**Gap between filled and empty levels and defect formation energy of point defects in crystals that contain sulfur**

This table collects calculated gap between filled and empty levels and defect formation energy for 13 point defects in crystals that contain sulfur, obtained with PBEsol in ABINIT.

```
crystal      crystal structure                                                               defect  gap between filled and empty levels (eV)  defect formation energy (eV)
Ga2TeS2                 I4_1md                                    Li interstitial, cell of 31 atoms                                     0.000                        -0.326
Pb5SeS4                   R-3m                                    Li interstitial, cell of 31 atoms                                     0.000                        -0.265
LiSbS3                     R3c                                     S interstitial, cell of 31 atoms                                     0.000                         0.031
BiSbS3                      C2                  S vacancy (next to 1 Bi and 1 Sb), cell of 29 atoms                                     0.737                         0.730
Li2S                    I4/mmm  Li vacancy, −1% biaxial strain in the (001) plane, cell of 47 atoms                                     0.000                         1.334
Ag3AsS3                    R3c                                         As vacancy, cell of 27 atoms                                     0.000                         1.660
Zr2Sn2Se3S5                 Cm           Se-on-Sn antisite (next to 5 S and 1 Se), cell of 24 atoms                                     0.000                         1.700
MgAl2S4                   Pnma                                  Al-on-Mg antisite, cell of 28 atoms                                     0.000                         2.269
BaB2S4                      Cc                                     B interstitial, cell of 29 atoms                                     0.538                         2.567
Zn3P2S8                  P-4n2                           Zn vacancy (site 1 of 2), cell of 25 atoms                                     1.829                         2.668
Cd6SeS5                   P3m1                            S vacancy (site 1 of 5), cell of 35 atoms                                     0.942                         2.738
MgCd5Se3S3                  Pm                            S vacancy (site 3 of 3), cell of 23 atoms                                     1.328                         2.818
AlInS3                P6_3/mmc                            S vacancy (3-fold site), cell of 29 atoms                                     0.771                         3.099
```

Of all entries, the S vacancy in AlInS3 has the highest defect formation energy (3.099 eV) and the Li interstitial in Ga2TeS2 the lowest defect formation energy (-0.326 eV). The gap between filled and empty levels and the defect formation energy tend to rise together across the table. An exception appears when the S vacancy in BiSbS3 is compared with the Al-on-Mg antisite in MgAl2S4. With a gap between filled and empty levels of 0.737 eV against 0.000 eV, the S vacancy in BiSbS3 has the larger gap between filled and empty levels, while its defect formation energy (0.730 eV) is lower than that of the Al-on-Mg antisite in MgAl2S4 (2.269 eV). Defect energies are computed for neutral defects. The atoms involved are exchanged with the pure elements.